This table contains calculated values of band gaps for 17 crystals that contain lead. The calculations used PBEsol and were carried out in CP2K. Atomic positions and cell parameters were taken from a preceding PBE relaxation. The mean atomic mass is not a calculated result. It follows directly from the chemical formula.

```
crystal     structure  mean atomic mass (u)  band gap (eV)
V3Pb            Pm-3n                 90.01          0.000
Li8PbO6           R-3                 23.91          2.374
MgPbSeS           R3m                 85.63          0.737
BaSn2PbO6        Pmm2                 67.79          0.540
GePb3C2          P3m1                119.71          0.000
SrZr2PbO6      P4/mmm                 57.33          3.052
Pt3Pb2TeS         R3m                165.61          0.000
FePbO2         P4/mmm                 73.76          0.000
Si5PbN8            Pm                 32.83          1.701
CaZr2PbO6      P4/mmm                 52.57          2.870
TaAlPb2O6      P4/mmm                 71.83          1.345
TaPb2BiO6       Fm-3m                 90.03          0.719
ZnCdPbO4         Pmma                 64.14          0.000
ZrTiPb2O6        Pmm2                 64.95          2.223
SiSnPbC          P3m1                 91.50          0.000
ZrTi2Pb3O9       Cmm2                 63.50          2.040
ZrPbH3           Cmcm                 60.29          0.000
```

ZnCdPbO4 and ZrTiPb2O6 have nearly the same mean atomic mass (64.14 u and 64.95 u) but clearly different band gaps (0.000 eV and 2.223 eV). On the whole, band gap decreases as mean atomic mass increases. Entries with a higher mean atomic mass mostly show a smaller band gap. MgPbSeS and ZrPbH3 deviate from this tendency. MgPbSeS has the higher mean atomic mass of the two (85.63 u against 60.29 u), yet its band gap is larger than that of ZrPbH3 (0.737 eV against 0.000 eV). The comparison of TaPb2BiO6 with ZnCdPbO4 gives a further deviation. Although the mean atomic mass of TaPb2BiO6 is higher (90.03 u against 64.14 u), the band gap of TaPb2BiO6 is larger (0.719 eV against 0.000 eV). Averaged over the 5 crystals that contain zirconium, the band gap is 2.037 eV. Averaged over the rest, it is 0.618 eV.